This section reports calculated distance to the site's neighbours and change in volume per atom for 10 gold-doped crystals. All values come from r2SCAN+rVV10 calculations carried out in the unnamed code.

```
crystal     crystal structure                      defect  mean distance to neighbours (Å)  change in volume (%)
CoSi2                fluorite  Au-doped, cell of 24 atoms                             2.50                 3.802
Hf3N4                   I-43d  Au-doped, cell of 28 atoms                             2.42                 1.518
Cu2ZnSnSe4              I-42m  Au-doped, cell of 32 atoms                             2.56                 1.454
Pt2Si3               P6_3/mmc  Au-doped, cell of 40 atoms                             2.60                 0.636
PbSeO3                 P2_1/m  Au-doped, cell of 30 atoms                             2.79                 0.236
Si                    diamond  Au-doped, cell of 54 atoms                             2.41                 0.190
Cs3K2AgSb2               R-3m  Au-doped, cell of 32 atoms                             2.67                -0.262
WO3                    P4/ncc  Au-doped, cell of 32 atoms                             1.95                -0.671
HgSe              zinc blende  Au-doped, cell of 32 atoms                             2.55                -1.115
SnS2                CdI2 type  Au-doped, cell of 27 atoms                             2.52                -1.913
```

Of the crystals listed, Au-doped CoSi2 has the largest change in volume per atom, at 3.802 %, and Au-doped SnS2 the smallest change in volume per atom, at -1.913 %. No clear relationship between the distance to the site's neighbours and the change in volume per atom emerges from this table. If the table is divided according to whether the crystals contain silicon, the 3 that do have a mean change in volume per atom of 1.543 % and the rest -0.108 %.